Calculated lattice parameters a of crystals with the fluorite structure

The lattice parameters a of 16 crystals with the fluorite structure appear in the table that follows. They come from calculations with PBE, carried out in VASP 6.6.1. The mean atomic mass is simply worked out from the formula, and so stands apart from the calculated values.

| crystal | mean atomic mass (u) | a (Å) |
|---|---|---|
| CO2 | 14.7 | 4.50 |
| MgC2 | 16.1 | 5.10 |
| RbNa2 | 43.8 | 9.21 |
| AgC2 | 44.0 | 5.20 |
| AgO2 | 46.6 | 5.16 |
| CdO2 | 48.1 | 5.38 |
| MoS2 | 53.4 | 5.95 |
| FeCo2 | 57.9 | 5.41 |
| WF2 | 73.9 | 5.62 |
| WS2 | 82.7 | 5.87 |
| NaTe2 | 92.7 | 7.23 |
| ReBr2 | 115.3 | 6.31 |
| CdSn2 | 116.6 | 7.05 |
| IrSn2 | 143.2 | 6.44 |
| TlI2 | 152.7 | 8.16 |
| SmW2 | 172.7 | 6.48 |

Crystals with a higher mean atomic mass tend, on the whole, to have a larger lattice parameter a as well. Compare WS2 with RbNa2. The mean atomic mass of WS2 is higher (82.7 u against 43.8 u), while its lattice parameter a is smaller (5.87 Å against 9.21 Å).